Each row of the table is one of 6 films with (0001) faces that contain selenium. The columns give band gap and mean nearest-neighbour distance, calculated with PBEsol and the program GPAW.

| crystal | crystal structure | film | band gap (eV) | mean nearest-neighbour distance (Å) |
|---|---|---|---|---|
| Se2C5O8(0001) | – | 8 Å, Se at the surface | 1.5 | 1.43 |
| Ga2Se3(0001) | P6_122 | 9.6 Å | 1.2 | 2.39 |
| Te2Se(0001) | – | 12 Å, Se at the surface | 0.0 | 2.93 |
| InMo3Se3(0001) | P6_3/m | 11.2 Å | 0.0 | 2.64 |
| NaMo3Se3(0001) | P6_3/m | 4.5 Å | 0.0 | 2.61 |
| Te5Se2(0001) | – | 14 Å, Se at the surface | 0.0 | 2.67 |

The mean nearest-neighbour distance ranges from 1.43 Å for Se2C5O8(0001) to 2.93 Å for Te2Se(0001). So Te2Se(0001) has the largest value, and Se2C5O8(0001) has the smallest. The mean nearest-neighbour distance and the band gap are roughly opposed here. A larger mean nearest-neighbour distance generally comes with a smaller band gap.